Calculations with PBE in VASP supplied the outward shift of the neighbours and gap between filled and empty levels of the 15 point defects in crystals that contain germanium shown in the table.

```
crystal	crystal structure	defect	mean outward shift of neighbours (Å)	gap between filled and empty levels (eV)
Mg2SiGeO6	R3	Si-on-Ge antisite, cell of 40 atoms	-0.09	4.483
GeSnO4	Pnc2	O vacancy (next to 1 Ge and 2 Sn), cell of 23 atoms	-0.06	1.173
Cd2GeSnO6	R3	Sn-on-Ge antisite, cell of 40 atoms	0.13	1.134
MgGeO3	R32	Ge-on-Mg antisite, cell of 40 atoms	0.12	1.062
TiGeO4	Cmmm	O vacancy (next to 2 Ge and 1 Ti), cell of 23 atoms	0.04	0.427
Ge7Sn	P3m1	Sn-on-Ge antisite (site 3 of 7), cell of 32 atoms	0.11	0.091
SiGe2Sn	P3m1	Sn-on-Ge antisite (site 1 of 6), cell of 36 atoms	0.13	0.000
Ge3N4	P6_3/m	N vacancy (site 2 of 2), cell of 27 atoms	-0.09	0.000
Co3IrSi3Ge	R3	Si-on-Ir antisite, cell of 32 atoms	-0.06	0.000
Si4Ge3Sn	R3m	Si vacancy (site 3 of 4), cell of 31 atoms	-0.29	0.000
Si13Ge	R3m	Si vacancy (site 2 of 13), cell of 41 atoms	-0.25	0.000
Si2Ge	Cm	Ge vacancy (next to 2 Ge and 2 Si), cell of 23 atoms	-0.19	0.000
Si2GeN4	P1	N vacancy (site 6 of 16), cell of 27 atoms	-0.04	0.000
Si11Ge2Sn3	R3m	Sn-on-Ge antisite (next to 1 Si and 3 Sn), cell of 48 atoms	0.15	0.000
CoGe	P2_13	Co vacancy, cell of 31 atoms	-0.04	0.000
```

Across the table, the gap between filled and empty levels and the outward shift of the neighbours vary without a recognizable connection.